# Computed band gap and lattice parameter c for a set of crystals of space group R3m that contain fluorine

Listed below are the band gap and lattice parameter c of 6 crystals of space group R3m that contain fluorine, as calculated using LDA and the VASP code. As is common for LDA, the calculated band gaps are expected to fall below the measured values.

```
crystal       band gap (eV)  c (Å)
CaHfO2F2                5.4  18.06
LaYCF                   0.0  18.02
MoAsF                   1.1  17.92
Cs2In2Br3F3             2.3  17.31
CsRbIn2Br3F3            2.3  16.88
Rb2In2Br3F3             2.2  16.68
```

Within this set, the band gap does not vary in any consistent way with the lattice parameter c. Among the crystals considered, CaHfO2F2 has the largest lattice parameter c (18.06 Å) and Rb2In2Br3F3 the smallest (16.68 Å).